Table of computed volume per atom, formation energy and transverse speed of sound for crystals that contain gallium

For 10 crystals that contain gallium, the table reports the volume per atom, formation energy and transverse speed of sound. All entries come from WC calculations that we run in SIESTA.

| crystal | volume per atom (Å³) | formation energy (eV/atom) | transverse speed of sound (km/s) |
|---|---|---|---|
| Al3Ga (Cmmm) | 16.437 | 0.012 | 2.41 |
| AlGaAg2Te4 (I-4) | 30.130 | -0.200 | 1.65 |
| Sc2GaN3 (I4/mmm) | 10.799 | -1.659 | 5.29 |
| GaAs (zinc blende) | 23.218 | -0.328 | 2.84 |
| Ga3InSb4 (P-43m) | 30.651 | -0.096 | 2.16 |
| ScGaO3 (R-3c) | 11.506 | -2.717 | 3.96 |
| GaInHgTe4 (I-4) | 32.823 | -0.272 | 1.59 |
| Y2GaN3 (I4/mmm) | 13.236 | -1.412 | 4.19 |
| GaAlSb2 (P3m1) | 29.382 | -0.122 | 2.46 |
| GaIn3Sb4 (P-43m) | 33.652 | -0.079 | 1.97 |

The transverse speed of sound ranges from 1.59 km/s for GaInHgTe4 to 5.29 km/s for Sc2GaN3. A larger volume per atom mostly goes with a lower transverse speed of sound in this set. GaAs and Al3Ga illustrate a departure: the volume per atom is 23.218 Å³ for GaAs and 16.437 Å³ for Al3Ga, but the transverse speed of sound of GaAs (2.84 km/s) is higher than that of Al3Ga (2.41 km/s).